## Calculated distance to the site's neighbours and density of states near the Fermi level: point defects in crystals that contain titanium

Below are distance to the site's neighbours and density of states near the Fermi level for 9 point defects in crystals that contain titanium. The values were computed with PBEsol, using Quantum ESPRESSO.

| crystal | crystal structure | defect | mean distance to neighbours (Å) | DOS within 0.4 eV of the Fermi level (states/eV per atom) |
|---|---|---|---|---|
| TiSe2 | – | 14.3% Sb, sheet | 2.741 | 0.252 |
| TiNbAlC | P-3m1 | 12.5% Hf | 2.199 | 0.347 |
| HfTiN2 | P-3m1 | 12.5% C | 2.211 | 0.349 |
| HfTiSi2 | Cm | 12.5% Ge | 2.647 | 0.350 |
| Zr2TiN3 | Immm | 16.7% O | 2.315 | 0.398 |
| ZrTiNbN3 | I4mm | V-doped, cell of 30 atoms | 2.184 | 0.417 |
| ZrTi3Si3Ge | Pm | 8.33% Sb, +2.4% biaxial strain in the (001) plane | 2.749 | 0.486 |
| TiNbN2 | P3m1 | 25% C | 2.012 | 0.657 |
| Ti4Al3Mo | Cm | 12.5% Nb, −3% biaxial strain in the (100) plane | 2.919 | 0.888 |

The distance to the site's neighbours of Ti4Al3Mo with 12.5% Nb, 2.919 Å, is the largest in the table. That of TiNbN2 with 25% C, 2.012 Å, is the smallest. In this table, distance to the site's neighbours does not follow density of states near the Fermi level in any clear way. Mean distance to the site's neighbours: 2.180 Å for the 4 crystals that contain nitrogen, 2.651 Å for the rest. Similar density of states near the Fermi level, different distance to the site's neighbours: TiNbAlC with 12.5% Hf (0.347 states/eV per atom, 2.199 Å) and HfTiSi2 with 12.5% Ge (0.350 states/eV per atom, 2.647 Å).